# Table of ionisation energy, band gap and electron affinity for films with (001) faces

Using HSE06@PBE in GPAW 26.7.0, we calculate the ionisation energy, band gap and electron affinity for each of 9 films with (001) faces. The table shows the values. These calculations start from structures that we relax beforehand with PBE.

```
crystal       crystal structure                     film  ionisation energy (eV)  band gap (eV)  electron affinity (eV)
Rb2K3F5(001)                  –  14 Å, Rb at the surface                    7.15          6.549                     0.6
HfSiO4(001)              P2_1/c                   10.0 Å                    7.16          5.056                     2.1
CsAlBr4(001)               Pnma                   10.3 Å                    7.85          5.508                     2.3
CsBSe3(001)              P2_1/c                   12.2 Å                    5.12          2.538                     2.6
TaAlO4(001)                P2/c                    9.9 Å                    8.01          4.825                     3.2
SrTe2(001)                 Pa-3                    7.9 Å                    5.64          2.368                     3.3
Hf2S3O(001)                P2_1                   19.7 Å                    5.74          2.411                     3.3
Si(001)                 diamond         20.5 Å, H-capped                    5.15          1.460                     3.7
GeO2(001)                rutile                    5.8 Å                    9.51          3.890                     5.6
```

Sorting the rows by band gap shows that the electron affinity mostly drops along the way, so a larger band gap tends to mean a smaller electron affinity. GeO2(001) and SrTe2(001) go against this tendency. The band gap of GeO2(001) is larger (3.890 eV against 2.368 eV), yet its electron affinity is larger (5.6 eV against 3.3 eV). The electron affinity ranges from 0.6 eV for Rb2K3F5(001) to 5.6 eV for GeO2(001).